Below are 6 crystals of space group R32 with their volume per atom, density and degree of spin polarisation near the Fermi level. All values are calculated, with PBEsol in GPAW 26.7.0.

```
crystal,volume per atom (Å³),density (g/cm³),degree of spin polarisation (%)
SrHfFe2O6,10.7,7.373,75.83
LaFe2BiO6,11.3,8.165,65.18
VRuO3,9.7,6.864,63.16
Fe2Pt,13.0,13.099,54.16
Cr3Mo3Pb2,15.5,11.482,22.93
VFeO3,9.8,5.262,2.19
```

The volume per atom tends to grow with the density, with some exceptions. The tendency does not hold for VRuO3 and VFeO3. The density of VRuO3 is higher (6.864 g/cm³ against 5.262 g/cm³), but its volume per atom (9.7 Å³) is smaller than that of VFeO3 (9.8 Å³).

Mean atomic mass divided by volume per atom gives the density. In the units used here, u and Å³, the quotient times 1.6605 is the density in g/cm³. In this table the highest density belongs to Fe2Pt, with 13.099 g/cm³, and the lowest density to VFeO3, with 5.262 g/cm³.